For 10 point defects in crystals that contain nitrogen, I calculated the change in volume per atom and distance to the site's neighbours with PET-OMAD-S as implemented in UPET. The results are collected in the following table.

```
crystal     crystal structure                      defect  change in volume (%)  mean distance to neighbours (Å)
In6AsN5                    R3                    16.7% Ti                 -3.82                             1.96
Sc5InN6                  P2/m   O-doped, cell of 24 atoms                 -0.22                             2.30
AlGa3In2N6                 Cm  Sn-doped, cell of 36 atoms                 -0.12                             2.07
Zr2N                   rutile                     12.5% O                 -0.07                             2.27
Zr3Hf2TiN6               P3m1                     5.56% O                  0.08                             2.33
TaWN2                    Pmm2   O-doped, cell of 24 atoms                  0.29                             2.24
Ti3NbN4                  Cmmm                       25% C                  1.67                             2.11
Zr2TaNbN4                Pmm2  Sb-doped, cell of 32 atoms                  2.12                             2.34
TaMoN2                   P3m1   P-doped, cell of 32 atoms                  3.09                             2.33
Ta4W2CN5                   Pm   S-doped, cell of 24 atoms                  3.76                             2.35
```

S-doped Ta4W2CN5 has the largest distance to the site's neighbours in the table, at 2.35 Å, while the smallest distance to the site's neighbours, 1.96 Å, belongs to In6AsN5 with 16.7% Ti. Looking at the distances to the site's neighbours and changes in volume per atom together, a larger distance to the site's neighbours is mostly accompanied by a larger change in volume per atom.

For O-doped Sc5InN6 and Ti3NbN4 with 25% C, the trend is reversed: O-doped Sc5InN6 has the larger distance to the site's neighbours of the two (2.30 Å and 2.11 Å), but the change in volume per atom of O-doped Sc5InN6 (-0.22 %) is smaller than that of Ti3NbN4 with 25% C (1.67 %). The 3 crystals that contain indium have a mean distance to the site's neighbours of 2.11 Å, compared with 2.28 Å for the others.